## Crystals of space group P3m1: band gap and effective electron mass

In this exercise we work with 11 crystals of space group P3m1, whose band gap and effective electron mass were computed at the WC level in SIESTA. These values were computed on structures relaxed beforehand with PBE.

| crystal | band gap (eV) | electron mass (mₑ) |
|---|---|---|
| MgZn3Se4 | 1.4 | 0.1 |
| Mg3TeSeS | 1.4 | 0.2 |
| AlGa5As2P4 | 0.5 | 0.2 |
| Zn2PbSeS2 | 0.4 | 1.2 |
| Ba2SrTi3O9 | 2.4 | 1.2 |
| MgZn2CdO4 | 0.5 | 0.1 |
| ScGaIn2N4 | 0.8 | 0.1 |
| Zn2CdSeS2 | 0.6 | 0.1 |
| La2LuYO6 | 3.3 | 1.7 |
| GaBP2 | 0.3 | 0.3 |
| AlGa2N3 | 2.2 | 0.2 |

The band gap ranges from 0.3 eV for GaBP2 up to 3.3 eV for La2LuYO6. No clear connection between band gap and effective electron mass can be read from these values.

As for making these crystals, the calculations leave the question open. Some of them exist only on paper.